The table lists the surface energy and mean nearest-neighbour distance of 13 films that contain antimony, which we calculate with PET-OMAD-S in UPET 0.3.1.

\begin{tabular}{lrrrr}
\hline
crystal & crystal structure & film & surface energy (J/m²) & mean nearest-neighbour distance (Å) \\
\hline
Ca2GaSb(010) & Amm2 & 4.6 Å & 0.730 & 2.848 \\
NbSb2(110) & C2/m & 13.4 Å & 1.132 & 2.824 \\
InSb(11-20) & wurtzite & 4.6 Å & 0.364 & 2.782 \\
Bi3SbTe3Se3(010) & Cm & 6.3 Å & 0.384 & 2.759 \\
SrCu2Sb2(100) & P4/nmm & 6.8 Å & 0.614 & 2.715 \\
BiSb3Te4Se2(010) & Cm & 4.2 Å & 0.245 & 2.697 \\
Al2Ga3Sb5(100) & Imm2 & 4.3 Å & 0.495 & 2.609 \\
KSbS2(001) & C2/c & 11.7 Å & 0.184 & 2.601 \\
GaInSbAs(11-20) & R3m & 6.6 Å & 0.412 & 2.565 \\
Al3Ga2SbAs4(11-20) & R3m & 8.2 Å & 0.637 & 2.464 \\
AlGaSbP(11-20) & R3m & 6.1 Å & 0.673 & 2.415 \\
FeSb2(001) & Pnnm & 4.7 Å & 1.062 & 2.333 \\
Al3SbPN(010) & Cm & 5.4 Å & 0.784 & 2.083 \\
\hline
\end{tabular}

Of all entries, Ca2GaSb(010) shows the largest mean nearest-neighbour distance (2.848 Å) and Al3SbPN(010) the smallest mean nearest-neighbour distance (2.083 Å). For these crystals, the mean nearest-neighbour distance tells us little about the surface energy: the two show no clear relation.